Crystals with the rutile structure that contain oxygen: lattice parameter a and density of states near the Fermi level

The table below lists 6 crystals with the rutile structure that contain oxygen with their lattice parameter a and density of states near the Fermi level. All values were calculated with PBEsol in SIESTA.

```
crystal  a (Å)  DOS within 0.2 eV of the Fermi level (states/eV per atom)
RhO2     4.466                                                       0.61
RuO2     4.476                                                       0.56
PdO2     4.500                                                       0.82
VO2      4.533                                                       0.48
MoO2     4.904                                                       0.34
NbO2     4.923                                                       0.51
```

Among these crystals, NbO2 has the largest lattice parameter a (4.923 Å) and RhO2 the smallest (4.466 Å). If you compare pairs of crystals, the one with the higher density of states near the Fermi level mostly has the smaller lattice parameter a. Compare PdO2 with RhO2: PdO2 has a higher density of states near the Fermi level (0.82 states/eV per atom versus 0.61 states/eV per atom), and still its lattice parameter a of 4.500 Å is larger than the 4.466 Å of RhO2.